# Computed mean nearest-neighbour distance and lattice parameter c for a set of crystals of space group P2/m that contain oxygen

Listed below are the mean nearest-neighbour distance and lattice parameter c of 7 crystals of space group P2/m that contain oxygen, each of them calculated at the LDA level with Quantum ESPRESSO.

```json
[
  {"crystal": "Cu2PdPtO4", "mean nearest-neighbour distance (Å)": 1.93, "c (Å)": 6.16},
  {"crystal": "Mg4CdNiO6", "mean nearest-neighbour distance (Å)": 2.08, "c (Å)": 7.38},
  {"crystal": "Mg4CdHgO6", "mean nearest-neighbour distance (Å)": 2.13, "c (Å)": 7.73},
  {"crystal": "Mo2AsPO", "mean nearest-neighbour distance (Å)": 2.08, "c (Å)": 8.35},
  {"crystal": "Mg4CdCuO6", "mean nearest-neighbour distance (Å)": 2.04, "c (Å)": 7.54},
  {"crystal": "Mg4ZnCdO6", "mean nearest-neighbour distance (Å)": 2.09, "c (Å)": 7.42},
  {"crystal": "TiIr3O8", "mean nearest-neighbour distance (Å)": 1.94, "c (Å)": 8.95}
]
```

Within this set, Mg4CdHgO6 has the largest mean nearest-neighbour distance, at 2.13 Å, whereas Cu2PdPtO4 has the smallest mean nearest-neighbour distance, at 1.93 Å. In this table, the lattice parameter c and the mean nearest-neighbour distance do not appear to be related in any clear way.

These results say nothing about whether each crystal can be made in practice, and some of the structures considered are purely hypothetical.